# Worked example: minimum direct gaps of crystals that contain caesium

For 17 crystals that contain caesium, the minimum direct gaps are given in the following table. The values were obtained from calculations with GLLB-SC in GPAW. The structures were not relaxed in these calculations. They had already been relaxed with r2SCAN. The column of mean atomic mass was not produced by the calculations. It is simply worked out from the formula.

\begin{tabular}{lrrr}
\hline
crystal & structure & mean atomic mass (u) & minimum direct gap (eV) \\
\hline
CsCu2Cl3 & Cmcm & 61.06 & 4.6 \\
Cs2GeCl6 & Fm-3m & 61.24 & 4.3 \\
CsGeCl3 & R3m & 62.38 & 3.2 \\
Cs2InAgCl6 & Fm-3m & 70.12 & 2.5 \\
CsF & rock salt & 75.95 & 10.7 \\
CsMgBr3 & P6\_3/mmc & 79.39 & 7.6 \\
CsCl & rock salt & 84.18 & 9.5 \\
CsCdBr3 & cubic perovskite & 97.01 & 2.3 \\
CsBr & rock salt & 106.41 & 8.6 \\
Cs2CdPbBr6 & P4/mmm & 106.49 & 2.9 \\
CsMgI3 & P6\_3/mmc & 107.58 & 5.9 \\
CsTlBr3 & Fm-3m & 115.40 & 1.4 \\
CsPbBr3 & cubic perovskite & 115.96 & 3.0 \\
Cs2KSbI6 & Fm-3m & 118.81 & 3.8 \\
CsI3 & Pnma & 128.40 & 3.3 \\
CsI & rock salt & 129.91 & 7.5 \\
Cs2HfI6 & Fm-3m & 133.97 & 3.7 \\
\hline
\end{tabular}

From these values, no clear connection between mean atomic mass and minimum direct gap can be drawn. Clearly different values of minimum direct gap are obtained for CsBr (8.6 eV) and Cs2CdPbBr6 (2.9 eV), even though their mean atomic mass is nearly the same (106.41 u and 106.49 u).